## Computed distance to the site's neighbours, change in volume per atom and density of states near the Fermi level for a set of point defects in crystals that contain mercury

The distance to the site's neighbours, change in volume per atom and density of states near the Fermi level in this table belong to 9 point defects in crystals that contain mercury and result from calculations with PBE in VASP 6.6.1.

```
crystal     crystal structure                      defect  mean distance to neighbours (Å)  change in volume (%)  DOS within 0.4 eV of the Fermi level (states/eV per atom)
Hg4Pt                   Im-3m                       5% Mg                            2.681                 -0.55                                                       0.21
HgPt2Se3                P-3m1                    16.7% Sb                            3.021                  0.73                                                       0.21
Ag5Hg                    P3m1                      10% Au                            2.961                 -0.06                                                       0.27
LiMgHgPd                F-43m  Zn-doped, cell of 32 atoms                            2.709                 -1.42                                                       0.34
Ca3Hg3As2P                 P3  Si-doped, cell of 27 atoms                            3.057                 -0.44                                                       0.35
NaHg                     Cmcm                    12.5% Cd                            3.436                 -2.29                                                       0.38
InHg                     R-3m                    6.25% Zn                            3.040                 -1.35                                                       0.39
Mg6HgSn                P4/mmm  Zn-doped, cell of 32 atoms                            3.100                 -1.18                                                       0.40
BaHg                CsCl type  Cd-doped, cell of 32 atoms                            3.666                  0.24                                                       0.80
```

If you sort by density of states near the Fermi level, the changes in volume per atom come out with no clear pattern. Of all entries, HgPt2Se3 with 16.7% Sb shows the largest change in volume per atom (0.73 %) and NaHg with 12.5% Cd the smallest (-2.29 %).